7 crystals that contain lithium, band gap and formation energy. All values calculated with r2SCAN in VASP.

```
crystal,band gap (eV),formation energy (eV/atom)
LiZnH2 (P4/mmm),0.0,-0.03
LiGa2Pd (Heusler),0.0,-0.53
Na3LiZn2S4 (Imm2),2.1,-1.12
NaLiAu2Ge2 (Imm2),0.0,-0.37
Li4VCO6 (C2),1.1,-2.22
LiLaTa2O7 (I-4m2),2.8,-3.22
Li2CdPb (Heusler),0.0,-0.29
```

LiZnH2 has the highest formation energy in the table (−0.03 eV/atom), LiLaTa2O7 the lowest (−3.22 eV/atom). Band gap and formation energy tend to move in opposite directions: where band gap is larger, formation energy is mostly lower. Against the tendency: band gap 2.1 eV for Na3LiZn2S4 and 1.1 eV for Li4VCO6, formation energy −1.12 eV/atom and −2.22 eV/atom. The formation energy of Na3LiZn2S4 is thus higher despite its larger band gap.